Effective hole mass, band gap and effective electron mass across crystals of space group Fmmm

I ran PBEsol calculations in VASP on 10 crystals of space group Fmmm, and the table below collects their effective hole mass, band gap and effective electron mass.

```
crystal,hole mass (mₑ),band gap (eV),electron mass (mₑ)
Ca3Mg5C16,1.333,1.663,0.5
Cs2AgAuBr2Cl4,0.250,0.460,0.2
ZrSi4GeSn2O16,1.618,2.402,0.3
Ba2ZrHf2TiPb2O12,0.548,2.761,0.8
Cs2Pb2I3Br2Cl,0.133,1.255,0.2
Rb2Pt3Se4,0.648,0.938,0.6
Ca5Mg3C16,1.845,1.685,0.5
LaTaN2O,0.296,0.592,0.3
BaTeSe,0.403,0.321,0.4
Cs2Pb2IBr2Cl3,0.154,1.490,0.2
```

Averaged over the 3 crystals that contain chlorine, the effective electron mass is 0.2 mₑ, against 0.5 mₑ for the rest. Crystals with a larger effective electron mass mostly have a larger effective hole mass as well, though not in every case. Compare Ba2ZrHf2TiPb2O12 with ZrSi4GeSn2O16: Ba2ZrHf2TiPb2O12 has the larger effective electron mass (0.8 mₑ versus 0.3 mₑ), but an effective hole mass (0.548 mₑ) that is smaller than that of ZrSi4GeSn2O16 (1.618 mₑ).